# Worked example: net spin moments per atom of crystals of four elements

Consider the following 19 crystals of four elements. Their net spin moments per atom were calculated using VASP at the r2SCAN level, and the results are given in the table. All geometries were taken from earlier relaxations with PBE+U. We should add that the mean atomic mass comes from the formula of each crystal rather than from the calculations.

| crystal | net moment per atom (μB) | mean atomic mass (u) |
|---|---|---|
| CsFe2Ag2F7 (I4/mmm) | 0.000 | 49 |
| CaCoB3O7 (Cmme) | 0.000 | 20 |
| Cs2MnCo2O4 (Cc) | 0.000 | 56 |
| LiAlCoF6 (P-31c) | 0.000 | 23 |
| Mn3FeSn2O8 (C2/m) | 0.061 | 42 |
| Rb2CrSi3O9 (P1) | 0.133 | 30 |
| Na4TiCrO6 (C2/c) | 0.167 | 24 |
| K3Ti7FeO17 (Cm) | 0.179 | 28 |
| Rb2Nb4Ni2O13 (C2/m) | 0.191 | 41 |
| MnAu4WO6 (P-1) | 0.217 | 94 |
| Rb2CrAgF6 (Fm-3m) | 0.300 | 44 |
| Sr3VMnO7 (Amm2) | 0.328 | 40 |
| CaCrInF6 (P321) | 0.333 | 36 |
| Hf2MnAgF11 (C2/m) | 0.333 | 49 |
| CrAgAuO3 (C2/c) | 0.346 | 67 |
| KNaCrF5 (Cmcm) | 0.375 | 26 |
| Ba5Co2BiO10 (Cm) | 0.389 | 65 |
| Mg3MnCo3O8 (R-3m) | 0.400 | 29 |
| CaTi2Mn2O9 (Pmmn) | 0.429 | 28 |

Setting the net spin moment per atom against the mean atomic mass, we find no consistent pattern in these crystals.